Using MACE-MPA-0 as implemented in MACE 0.3.16, we computed the volume per atom and maximum zone-centre phonon frequency without LO shift of 7 crystals of space group I-42m. The table below summarizes these values. The mean atomic mass listed here is fixed by the formula and is therefore not an outcome of the calculations.

| crystal | mean atomic mass (u) | volume per atom (Å³) | max. phonon at Γ, no LO shift (cm⁻¹) |
|---|---|---|---|
| LaYGa2O6 | 46.3 | 11.7 | 698 |
| Au2HgGeS4 | 99.4 | 23.4 | 294 |
| Mn2GaAgTe4 | 99.7 | 32.2 | 179 |
| BaCaTa2O6 | 63.5 | 13.4 | 664 |
| GaAg2BiS4 | 77.8 | 25.2 | 293 |
| GaAgHg2Te4 | 136.1 | 34.6 | 165 |
| Au2HgSiSe4 | 117.3 | 26.4 | 335 |

In general, the volume per atom is larger where the mean atomic mass is higher, although the trend is not strict. An exception is Au2HgGeS4: its mean atomic mass is higher than that of GaAg2BiS4 (99.4 u against 77.8 u), yet its volume per atom is smaller (23.4 Å³ against 25.2 Å³). The largest volume per atom in the table belongs to GaAgHg2Te4 (34.6 Å³), and the smallest belongs to LaYGa2O6 (11.7 Å³).